## Table of computed electron affinity and band gap for films that contain scandium

The table below lists the electron affinity and band gap of 10 films that contain scandium. All values were calculated with HSEsol in the unnamed code. The crystal structures used in these calculations had previously been relaxed with PBEsol.

| crystal | crystal structure | film | electron affinity (eV) | band gap (eV) |
|---|---|---|---|---|
| YSc2In2N5(100) | C2/m | 18.7 Å | 4.995 | 0.25 |
| Sc4InN5(100) | C2/m | 18.4 Å | 3.194 | 0.49 |
| YSc2N3(001) | Immm | 9.8 Å | 3.192 | 0.99 |
| BaScIO2(100) | Cmcm | 9.1 Å | 3.780 | 1.49 |
| YScN2(010) | C2/m | 6.6 Å | 1.621 | 1.90 |
| YSc2InN4(100) | I-4m2 | 11.6 Å | 2.331 | 1.93 |
| Sc3AlN4(010) | C2/m | 6.2 Å | 1.971 | 2.08 |
| NaLi2Sc3N3Cl3(010) | Cm | 5.0 Å | 2.445 | 3.08 |
| CuScO2(11-20) | P6_3/mmc | 6.4 Å | 1.534 | 3.48 |
| ScZnAlO4(11-20) | R3m | 8.0 Å | 2.228 | 4.72 |

In general, the band gap tends to be smaller where the electron affinity is larger. NaLi2Sc3N3Cl3(010) and YScN2(010) do not follow the tendency. The electron affinity is 2.445 eV for NaLi2Sc3N3Cl3(010) and 1.621 eV for YScN2(010), so larger for NaLi2Sc3N3Cl3(010), while the band gap of NaLi2Sc3N3Cl3(010) (3.08 eV) is larger than that of YScN2(010) (1.90 eV). Among the crystals in the table, ScZnAlO4(11-20) has the largest band gap, at 4.72 eV, and YSc2In2N5(100) has the smallest band gap, at 0.25 eV. On average, the band gap is 3.23 eV for the 3 crystals that contain oxygen and 1.53 eV for the others.